### Effective electron mass, mean nearest-neighbour distance and density of crystals that contain potassium

For this exercise I calculated the effective electron mass, mean nearest-neighbour distance and density of 9 crystals that contain potassium with r2SCAN, running VASP 6.6.1, and collected the results in the table below. The formula alone fixes the mean atomic mass, so this column does not depend on the calculations.

```
crystal    structure  mean atomic mass (u)  electron mass (mₑ)  mean nearest-neighbour distance (Å)  density (g/cm³)
KPTeH2O3          Cm                  31.0               0.684                               1.5545             3.12
K2CdSe2O6       R-3m                  40.4               0.679                               1.9593             4.14
Rb2KInF6       Fm-3m                  43.9               0.557                               2.3487             3.83
KLaZrSnO6      P-42c                  48.4               0.566                               2.1780             5.91
K4ICl3         Pm-3m                  48.7               0.423                               3.2755             2.30
K3BiCl6        Fm-3m                  53.9               0.711                               2.9697             2.53
K2SnPbCl6     P4/mmm                  61.7               0.235                               2.9998             2.94
K3NaAg8S6         Cm                  66.4               0.230                               2.6478             4.94
K2AgSbBr6      Fm-3m                  78.7               0.278                               3.0113             3.79
```

As a rule, where the mean atomic mass is higher, the effective electron mass is smaller. There are exceptions, such as K3BiCl6 and Rb2KInF6: K3BiCl6 has the higher mean atomic mass (53.9 u against 43.9 u), yet its effective electron mass is larger (0.711 mₑ against 0.557 mₑ). Among the 3 crystals that contain oxygen, the effective electron mass averages 0.643 mₑ. The remaining crystals average 0.406 mₑ. Of all entries, K3BiCl6 has the largest effective electron mass, at 0.711 mₑ, and K3NaAg8S6 the smallest, at 0.230 mₑ.